# Computed band gaps for crystals that contain oxygen

For 11 crystals that contain oxygen, the band gaps were calculated with PBEsol in the unnamed plane-wave code and are given below. Unlike the other columns, the mean atomic mass does not come from the calculations but from the formula.

| crystal | structure | mean atomic mass (u) | band gap (eV) |
|---|---|---|---|
| CuO | Cccm | 39.8 | 0.00 |
| Sn3O | P6_322 | 93.0 | 0.00 |
| MgO2 | I4/mmm | 18.8 | 0.00 |
| Ti3O | P-31c | 39.9 | 0.00 |
| K3AuO | Pm-3m | 66.1 | 0.48 |
| Al2NiO4 | Imma | 25.2 | 0.95 |
| WO3 | P-42_1m | 58.0 | 1.17 |
| CrO3 | Ama2 | 25.0 | 2.23 |
| SrO | WC type | 51.8 | 2.81 |
| ZrO2 | cotunnite | 41.1 | 2.83 |
| SiO2 | R32 | 20.0 | 5.65 |

The band gap does not follow the mean atomic mass in any clear way.